**Calculated formation energy and elastic constant C12 for crystals that contain indium**

For 13 crystals that contain indium, the formation energy and elastic constant C12 were calculated with PBE using VASP. The results are collected in the following table.

| crystal | structure | formation energy (eV/atom) | C12 (GPa) |
|---|---|---|---|
| K2InTl | F-43m | -0.072 | 10.10 |
| GaInCdSe4 | I-4 | -0.601 | 21.51 |
| In3AsP2 | P3m1 | -0.229 | 36.47 |
| In2Au | antifluorite | -0.242 | 42.06 |
| SrInN | P4_2/mmc | -0.153 | 49.36 |
| InAlN2 | P4/nmm | -0.280 | 51.45 |
| In3NiAg | P3m1 | -0.050 | 55.87 |
| AlInAu | half-Heusler | -0.250 | 65.67 |
| ScInPN | P3m1 | -0.640 | 72.05 |
| Zr3InN4 | Pm-3m | -1.125 | 113.16 |
| ScAl2InN4 | I-4 | -1.035 | 129.28 |
| InFeCo2 | Heusler | 0.070 | 134.89 |
| GaIn2N3 | P-3m1 | 0.259 | 148.65 |

For the crystals considered here, the elastic constant C12 and the formation energy vary largely independently of each other.